### Calculated maximum shift of a host atom and gap between filled and empty levels of sulfur interstitials

Values of maximum shift of a host atom and gap between filled and empty levels are given for 11 sulfur interstitials. All were calculated with PBE in VASP.

| crystal | crystal structure | defect | max. shift of a host atom (Å) | gap between filled and empty levels (eV) |
|---|---|---|---|---|
| KLuS2 | R-3m | S interstitial, cell of 29 atoms | 1.03 | 2.414 |
| Na2S | antifluorite | S interstitial, cell of 49 atoms | 1.03 | 2.015 |
| MnSO4 | Cmcm | S interstitial, cell of 37 atoms | 1.95 | 1.383 |
| Zn2TeS | R3m | S interstitial, cell of 29 atoms | 2.03 | 0.733 |
| TlBiS2 | R-3m | S interstitial, +1.5% biaxial strain in the (0001) plane, cell of 29 atoms | 0.75 | 0.473 |
| PbS | rock salt | S interstitial, cell of 33 atoms | 0.99 | 0.428 |
| MgZn2Hg3S6 | P3m1 | S interstitial, cell of 37 atoms | 1.10 | 0.405 |
| Sn4SeS7 | R3m | S interstitial, cell of 25 atoms | 1.18 | 0.404 |
| LiTi2SbS6 | R3 | S interstitial, cell of 31 atoms | 0.63 | 0.293 |
| Sn2SeS3 | Ima2 | S interstitial, cell of 25 atoms | 1.19 | 0.222 |
| Hg2SeS | P3m1 | S interstitial, cell of 37 atoms | 1.13 | 0.000 |

The S interstitial in LiTi2SbS6 has the smallest maximum shift of a host atom in the table, at 0.63 Å. The largest maximum shift of a host atom, 2.03 Å, is found for the S interstitial in Zn2TeS. The data give no consistent trend of maximum shift of a host atom with gap between filled and empty levels.